Here are 8 point defects in crystals that contain germanium. For each I give the defect formation energy and outward shift of the neighbours as I calculated them at the MACE-MPA-0 level with MACE 0.3.16.

```
crystal,crystal structure,defect,defect formation energy (eV),mean outward shift of neighbours (Å)
GeSe2,I-42d,"Se vacancy, cell of 23 atoms",0.8,-0.474
Si3Ge2,R-3m,"Ge vacancy (next to 4 Ge), cell of 29 atoms",1.7,-0.360
GeC,R3m,"C vacancy (site 5 of 5), cell of 29 atoms",2.1,-0.072
Si3GeC2,Pmm2,"Si-on-Ge antisite, cell of 24 atoms",-0.2,-0.044
CsRbGeF6,F-43m,"Cs-on-Rb antisite, cell of 36 atoms",-0.1,0.035
Ge4SeS7,R3m,"S vacancy (site 2 of 3), cell of 23 atoms",0.6,0.120
HfGeSn2O8,Immm,"Sn vacancy, cell of 23 atoms",10.8,0.136
Si9GeC2,Pm,"Ge-on-C antisite (site 2 of 2), cell of 24 atoms",0.6,0.318
```

I looked for a trend between outward shift of the neighbours and defect formation energy, but the values look scattered. I treated the defects as neutral and took the pure elements as the source and sink of exchanged atoms.